We report here the volume per atom and density of 11 crystals of space group P6_3/mmc, as calculated at the LDA level in Quantum ESPRESSO. Mean atomic masses were computed from the chemical formulae and do not depend on the calculations.

| crystal | volume per atom (Å³) | mean atomic mass (u) | density (g/cm³) |
|---|---|---|---|
| Na3P | 21.82 | 25 | 1.90 |
| MgAl3 | 17.07 | 26 | 2.56 |
| Si | 19.67 | 28 | 2.37 |
| CaMg2 | 26.36 | 30 | 1.86 |
| SrMg2 | 29.07 | 45 | 2.59 |
| WMoN2 | 9.73 | 77 | 13.13 |
| InAuO2 | 14.11 | 86 | 10.12 |
| RuSe2 | 19.04 | 86 | 7.53 |
| Rh | 13.30 | 103 | 12.85 |
| WSe2 | 19.53 | 114 | 9.69 |
| La | 32.73 | 139 | 7.05 |

A higher density is, on the whole, accompanied by a smaller volume per atom. The comparison of La with Na3P runs counter to this trend. Although La has the higher density of the two (7.05 g/cm³ against 1.90 g/cm³), its volume per atom is larger (32.73 Å³ against 21.82 Å³). The higher density of La compared with Na3P, despite its larger volume per atom, is explained by its mean atomic mass: 139 u as opposed to 25 u. The same holds for SrMg2 relative to Si. Although the density of SrMg2 (2.59 g/cm³) is higher than that of Si (2.37 g/cm³), the volume per atom of SrMg2 (29.07 Å³) is larger than that of Si (19.67 Å³). Although SrMg2 has the larger volume per atom, it is the denser of the two because its atoms are heavier on average, 45 u against 28 u for Si. Although their densities are nearly equal, at 2.56 g/cm³ for MgAl3 and 2.59 g/cm³ for SrMg2, the two crystals differ markedly in volume per atom: 17.07 Å³ against 29.07 Å³. The largest volume per atom in the table is that of La (32.73 Å³), and the smallest is that of WMoN2 (9.73 Å³).